The table lists volume per atom and density for 18 elemental crystals, all calculated at the PBE+D3 level with ABINIT.

| crystal | structure | volume per atom (Å³) | density (g/cm³) |
|---|---|---|---|
| Ti | P6/mmm | 16.4 | 4.8 |
| As | P6/mmm | 25.0 | 5.0 |
| Ge | P6_3/mmc | 24.0 | 5.0 |
| As | R-3m | 21.6 | 5.8 |
| Ga | C2/c | 18.8 | 6.2 |
| Ga | Cmcm | 18.7 | 6.2 |
| Ga | P2_1/m | 18.6 | 6.2 |
| Ge | Imma | 19.1 | 6.3 |
| Ga | I4/mmm | 18.3 | 6.3 |
| Ge | I4_1/amd | 19.0 | 6.3 |
| Ge | hcp | 18.7 | 6.4 |
| In | I4/mmm | 26.5 | 7.2 |
| Sn | fcc | 27.4 | 7.2 |
| Sb | I4/mmm | 26.9 | 7.5 |
| Tl | hcp | 29.9 | 11.3 |
| Pd | hcp | 14.7 | 12.0 |
| Hf | hcp | 21.8 | 13.6 |
| Ta | hcp | 18.1 | 16.6 |

The density ranges from 4.8 g/cm³ for Ti to 16.6 g/cm³ for Ta. Here the density gives no useful hint about the volume per atom. Rule used throughout: density equals mean atomic mass over volume per atom. Mass in u over volume in Å³, times 1.6605, gives g/cm³.